The table covers 14 crystals that contain selenium. Its columns give the Poisson's ratio, formation energy, Debye temperature and density, computed with PET-OMat-S in UPET. A calculation cannot show that a crystal can be made. Some of those listed exist only on paper.

| crystal | Poisson's ratio | formation energy (eV/atom) | elastic Debye temperature (K) | density (g/cm³) |
|---|---|---|---|---|
| Na3CaYSe4 (P-43m) | 0.371 | -1.2878 | 189 | 3.0 |
| Al2TeSe4 (I4/m) | 0.080 | -0.6195 | 235 | 4.1 |
| Zn7CdTe4Se2S2 (Pm) | 0.300 | -0.5565 | 234 | 5.1 |
| Zn2Cd3SeS4 (R3m) | 0.330 | -0.6628 | 246 | 4.6 |
| Hg3SeS2 (P3m1) | 0.339 | -0.1412 | 165 | 7.3 |
| MgZnSe2 (P3m1) | 0.323 | -0.9670 | 249 | 4.1 |
| Ba2Sr2TeSe3 (P4mm) | 0.244 | -1.9388 | 214 | 4.6 |
| MgCd4Te4Se (R3m) | 0.341 | -0.5694 | 163 | 5.1 |
| Sn4TeSe2S5 (Cm) | 0.248 | -0.3261 | 234 | 4.8 |
| CdHgSeS (Pmm2) | 0.350 | -0.3886 | 174 | 6.2 |
| Ga4FeAgSe8 (C2) | 0.267 | -0.4386 | 216 | 5.0 |
| Pb4Se5S3 (Cm) | 0.287 | -0.0075 | 162 | 6.3 |
| In4TeSeS4 (P1) | 0.379 | -0.4314 | 196 | 5.2 |
| SnPb3TeSe2S (Pmmm) | 0.294 | -0.4773 | 185 | 7.3 |

MgZnSe2 has the highest Debye temperature in the table, at 249 K. Pb4Se5S3 has the lowest Debye temperature, at 162 K. Compare the density with the Debye temperature. In most cases the crystal whose density is higher has the lower Debye temperature.

Zn7CdTe4Se2S2 and Na3CaYSe4 break the pattern. With 5.1 g/cm³ against 3.0 g/cm³, Zn7CdTe4Se2S2 has the higher density. Its Debye temperature of 234 K is higher than the 189 K of Na3CaYSe4. Likewise, compare SnPb3TeSe2S with MgCd4Te4Se. With 7.3 g/cm³, SnPb3TeSe2S has the higher density, while MgCd4Te4Se has 5.1 g/cm³. Still, the Debye temperature of SnPb3TeSe2S is higher: 185 K, whereas MgCd4Te4Se has 163 K. A near match in density (5.1 g/cm³ for MgCd4Te4Se, 5.0 g/cm³ for Ga4FeAgSe8) does not mean a near match in Debye temperature. Here it is 163 K against 216 K. 3 crystals in the table contain zinc. Their mean Debye temperature is 243 K. The rest average 194 K.